### Survey of crystals that contain antimony with respect to mean nearest-neighbour distance, minimum optical phonon frequency and density

The table below lists the mean nearest-neighbour distance, minimum optical phonon frequency and density of 8 crystals that contain antimony, calculated with GFN1-xTB in tblite.

```
crystal,structure,mean nearest-neighbour distance (Å),min. optical phonon at Γ (cm⁻¹),density (g/cm³)
Ga2In3SbN6,P3m1,2.104,-66.15,6.182
Ga3SbN4,Cm,1.998,46.77,6.081
In4SbAs2P,Amm2,2.629,-40.16,5.425
Ga4SbAs3,P-43m,2.529,48.26,5.124
In4SbP3,Amm2,2.606,-31.68,4.957
Al6SbAsP4,Pm,2.387,25.22,3.048
Al4SbP3,Cm,2.388,39.82,3.037
Al4SbP3,R3m,2.395,22.06,2.995
```

At the two ends of the range in minimum optical phonon frequency are Ga2In3SbN6, with −66.15 cm⁻¹, and Ga4SbAs3, with 48.26 cm⁻¹. The density and the minimum optical phonon frequency do not appear to be related in any systematic way here. Ga2In3SbN6 and Ga3SbN4 have nearly the same density (6.182 g/cm³ and 6.081 g/cm³), yet their minimum optical phonon frequencies differ clearly, at −66.15 cm⁻¹ and 46.77 cm⁻¹.

Negative entries in the phonon frequency table represent imaginary frequencies. Their presence means the structure is not stable in the form considered.